# Density of states near the Fermi level and maximum atomic spin moment for sheets that contain vanadium

I calculated the density of states near the Fermi level and maximum atomic spin moment for 8 sheets that contain vanadium with LDA, using GPAW, and list the results below. The geometries come from a prior relaxation with PBE+D3(BJ).

```
crystal,form,DOS within 0.2 eV of the Fermi level (states/eV per atom),max. spin moment of an atom (μB)
ZrVTe2Se2,2 layers,0.61,1.1
TiVTe2Se2,2 layers,0.67,0.9
HfVS4,4 layers,0.59,0.7
VCl3,single layer,1.01,1.8
VRhGe2Te6,2 layers,0.51,1.8
VS2,"parallel, S over a hollow",0.94,0.1
TaVSnS6,2 layers,0.48,0.9
VAsBr,"parallel, As over a hollow",1.00,0.5
```

Although the density of states near the Fermi level of VCl3 (1.01 states/eV per atom) is close to that of VAsBr (1.00 states/eV per atom), their values of maximum atomic spin moment, 1.8 μB and 0.5 μB, are well separated. Sorting by density of states near the Fermi level does not bring the maximum atomic spin moment into any clear order. I find a mean maximum atomic spin moment of 0.6 μB for the 3 crystals that contain sulfur and of 1.2 μB for the remainder.